Table of density and volume per atom: crystals of space group P4/nmm

For 13 crystals of space group P4/nmm, the table shows density and volume per atom. These are results of rVV10 calculations run in VASP. Unlike the other columns, mean atomic mass follows from the formula alone.

\begin{tabular}{lrrr}
\hline
crystal & density (g/cm³) & mean atomic mass (u) & volume per atom (Å³) \\
\hline
ZrIn & 7.183 & 103.02 & 23.81 \\
FeTe & 6.795 & 91.72 & 22.42 \\
Cu2Sb & 7.997 & 82.95 & 17.23 \\
HfSiS & 7.728 & 79.55 & 17.09 \\
TiAg & 7.331 & 77.87 & 17.64 \\
Fe2Sb & 8.267 & 77.82 & 15.63 \\
ZrCu & 7.188 & 77.39 & 17.88 \\
Mn2Sb & 7.640 & 77.21 & 16.78 \\
CdO & 7.227 & 64.20 & 14.75 \\
CuSnO2 & 5.836 & 53.56 & 15.24 \\
FeS & 4.451 & 43.95 & 16.40 \\
ZnO & 4.912 & 40.69 & 13.76 \\
CuO & 5.430 & 39.77 & 12.16 \\
\hline
\end{tabular}

The smallest volume per atom is that of CuO, 12.16 Å³. The largest is that of ZrIn, 23.81 Å³. A higher mean atomic mass tends to go with a larger volume per atom, though not in every case.

HfSiS goes against this. Its mean atomic mass is higher than that of ZrCu (79.55 u against 77.39 u), yet its volume per atom is smaller (17.09 Å³ against 17.88 Å³). Mean volume per atom: 13.98 Å³ for the 4 crystals that contain oxygen, 18.32 Å³ for the rest.